**Table of Young's modulus and elastic constant C13 for crystals that contain aluminium**

The table lists the Young's modulus and elastic constant C13 of 11 crystals that contain aluminium, calculated with PET-MAD-S 1.6 in UPET 0.3.1.

<table>
<tr><th>crystal</th><th>Young's modulus (GPa)</th><th>C13 (GPa)</th></tr>
<tr><td>Al4GaN5 (I-4)</td><td>314.5</td><td>145.14</td></tr>
<tr><td>ScAlN2 (P-4m2)</td><td>180.5</td><td>139.93</td></tr>
<tr><td>ScAlN2 (P3m1)</td><td>178.1</td><td>131.81</td></tr>
<tr><td>V6AlSiC4 (P-6m2)</td><td>353.6</td><td>116.40</td></tr>
<tr><td>Al2CuPt (P3m1)</td><td>130.0</td><td>93.24</td></tr>
<tr><td>TiAl2Cu (P-6m2)</td><td>144.6</td><td>72.01</td></tr>
<tr><td>BaAlS2F (P4/mmm)</td><td>137.5</td><td>53.50</td></tr>
<tr><td>Al8Bi4AsP3 (R3m)</td><td>75.7</td><td>32.35</td></tr>
<tr><td>Al3GaIn4Sb4As4 (R3m)</td><td>66.3</td><td>28.42</td></tr>
<tr><td>BaAlSn (P-6m2)</td><td>66.7</td><td>23.12</td></tr>
<tr><td>AlIn2Bi3 (P3m1)</td><td>51.2</td><td>20.48</td></tr>
</table>

The Young's modulus and the elastic constant C13 mostly rise together across the table. V6AlSiC4 runs against this: its Young's modulus is higher than that of ScAlN2 (P-4m2) (353.6 GPa against 180.5 GPa), yet its elastic constant C13 is lower (116.40 GPa against 139.93 GPa). The highest Young's modulus is found for V6AlSiC4 and the lowest for AlIn2Bi3, with 353.6 GPa and 51.2 GPa.